The table lists effective electron mass, volume per atom and band gap for 11 crystals that contain phosphorus, calculated with LDA in CP2K.

```
crystal               electron mass (mₑ)  volume per atom (Å³)  band gap (eV)
B3PN2 (I-4m2)                      0.413                   7.4           1.25
ZrCoP (half-Heusler)               2.602                  14.6           1.32
CaZn2P2 (P-3m1)                    0.317                  18.0           0.65
Al3GaP4 (P-43m)                    0.424                  19.9           1.50
Al5GaAsP5 (Pmm2)                   0.312                  20.3           1.33
AlGa2InP4 (Amm2)                   0.236                  21.0           1.00
Al3As2P (P3m1)                     0.339                  21.5           1.34
Ga4As3P (Pc)                       0.045                  21.5           0.71
YAl2Ga2InP6 (Cm)                   0.213                  22.1           1.16
AlGaIn2P4 (Pm)                     0.124                  22.3           0.90
Ga2In2AsP3 (Pmm2)                  0.050                  22.8           0.49
```

Ga2In2AsP3 has the largest volume per atom (22.8 Å³), B3PN2 the smallest (7.4 Å³). As a rule, though not without exceptions, a crystal with a larger volume per atom has a smaller effective electron mass. The comparison between Al3As2P and Al5GaAsP5 breaks the pattern. The volume per atom is 21.5 Å³ for Al3As2P and 20.3 Å³ for Al5GaAsP5, but the effective electron mass of Al3As2P, 0.339 mₑ, is larger than the 0.312 mₑ found for Al5GaAsP5.